The table lists 8 crystals of space group Imm2 with their transverse speed of sound and Grüneisen parameter. I calculated all values with PBEsol in VASP.

| crystal | transverse speed of sound (km/s) | Grüneisen parameter at 300 K |
|---|---|---|
| Ga3AsP2 | 3.30 | 0.72 |
| B3SbAs2 | 4.43 | 0.81 |
| AlIn2Sb3 | 2.11 | 0.53 |
| AlCuPt | 2.36 | 2.24 |
| Ga2InSb3 | 2.16 | 0.68 |
| B3Sb2As | 4.04 | 0.83 |
| In3Sb2P | 2.08 | 0.59 |
| MgCd2S3 | 2.11 | 0.43 |

The Grüneisen parameter and the transverse speed of sound tend to rise together in this table. AlCuPt and B3SbAs2 do not fit the tendency. With 2.24 against 0.81, AlCuPt has the larger Grüneisen parameter, while its transverse speed of sound of 2.36 km/s is lower than the 4.43 km/s of B3SbAs2. I find the largest Grüneisen parameter for AlCuPt (2.24) and the smallest for MgCd2S3 (0.43).